This page collects the shear modulus, lattice parameter a and bulk modulus of 6 crystals with the rock-salt structure, as calculated with MACE-MPA-0 in MACE.

```
crystal  shear modulus (GPa)  a (Å)  bulk modulus (GPa)
BN                       211  3.489              323.46
AlN                      222  4.046              248.74
GaN                      114  4.264              202.16
PtSi                      30  5.044              132.16
NdS                       38  5.754               82.52
SnTe                      21  6.397               37.75
```

The lattice parameter a ranges from 3.489 Å for BN up to 6.397 Å for SnTe. The crystal first in order of bulk modulus is last in order of lattice parameter a, and so on through the whole table without exception. The 3 crystals that contain nitrogen have a mean lattice parameter a of 3.933 Å, compared with 5.732 Å for the rest. Replacing one element by the one below it in its group gives the series BN 3.489 Å, AlN 4.046 Å, GaN 4.264 Å, and the lattice parameter a rises each time.